### Ionisation energy, minimum direct gap and electron affinity across films with (001) faces that contain silicon

For 8 films with (001) faces that contain silicon, we calculated the ionisation energy, minimum direct gap and electron affinity with PBE in VASP, and the results are gathered in the table below. We take the crystal structures as relaxed earlier with PBEsol.

<table>
<tr><th>crystal</th><th>crystal structure</th><th>film</th><th>ionisation energy (eV)</th><th>minimum direct gap (eV)</th><th>electron affinity (eV)</th></tr>
<tr><td>SiO2(001)</td><td>P4_12_12</td><td>8.8 Å</td><td>8.067</td><td>3.70</td><td>4.40</td></tr>
<tr><td>ZrSiO4(001)</td><td>I4_1/a</td><td>5.2 Å</td><td>7.371</td><td>4.24</td><td>3.15</td></tr>
<tr><td>Hf3Si2O10(001)</td><td>–</td><td>8 Å, Si at the surface</td><td>7.246</td><td>3.47</td><td>3.81</td></tr>
<tr><td>SiGeN2O(001)</td><td>P2_1</td><td>4.8 Å</td><td>6.499</td><td>2.80</td><td>3.99</td></tr>
<tr><td>TiSiO4(001)</td><td>P2_1</td><td>4.8 Å</td><td>6.258</td><td>0.95</td><td>5.33</td></tr>
<tr><td>SiGe(001)</td><td>C2/c</td><td>11.1 Å, H-capped</td><td>4.832</td><td>1.16</td><td>3.68</td></tr>
<tr><td>Si3Ge2(001)</td><td>C2/m</td><td>16.0 Å, H-capped</td><td>4.595</td><td>0.81</td><td>3.78</td></tr>
<tr><td>Si(001)</td><td>Cmcm</td><td>19.0 Å, H-capped</td><td>4.383</td><td>0.57</td><td>3.86</td></tr>
</table>

There is a general tendency for the ionisation energy to be higher in crystals whose minimum direct gap is larger. Compare ZrSiO4(001) with SiO2(001). Although the minimum direct gap of ZrSiO4(001) (4.24 eV) is larger than that of SiO2(001) (3.70 eV), the ionisation energy of ZrSiO4(001) (7.371 eV) is lower than that of SiO2(001) (8.067 eV). Among these crystals, ZrSiO4(001) has the largest minimum direct gap, at 4.24 eV, and Si(001) the smallest minimum direct gap, at 0.57 eV. If we separate out the 5 crystals that contain oxygen, their minimum direct gap averages 3.03 eV. For the rest, the average is 0.85 eV.